Results for crystals of space group I-4m2: band gaps

This table gives computed band gaps for 8 crystals of space group I-4m2. The calculations used RPBE as implemented in GPAW 26.7.0. Before computing these properties, we relaxed each structure with PBE. The calculations do not produce the mean atomic mass. We obtain it from the formula of each crystal.

| crystal | band gap (eV) | mean atomic mass (u) |
|---|---|---|
| Ti2SiSnO8 | 2.28 | 30.9 |
| Zn2CdS3 | 1.70 | 56.6 |
| MnFeNi2 | 0.00 | 57.0 |
| Cd3SeS2 | 0.96 | 80.1 |
| Cd3TeS2 | 0.65 | 88.2 |
| Ga2GeTe4 | 0.00 | 103.2 |
| MnFePt2 | 0.00 | 125.2 |
| GeBi2Te4 | 0.00 | 143.0 |

- Crystals with a higher mean atomic mass tend to have a smaller band gap. The trend is not strict.
- An exception appears for Cd3TeS2 and MnFeNi2. Their mean atomic masses are 88.2 u and 57.0 u, so the mean atomic mass of Cd3TeS2 is higher. Their band gaps are 0.65 eV and 0.00 eV, so the band gap of Cd3TeS2 is larger.
- We separate the 3 crystals that contain tellurium from the rest. Their mean band gap is 0.22 eV, against 0.99 eV for the others.
- Zn2CdS3 and MnFeNi2 nearly match in mean atomic mass (56.6 u against 57.0 u). In band gap they differ clearly (1.70 eV against 0.00 eV).

Band gaps calculated with RPBE are usually smaller than measured ones.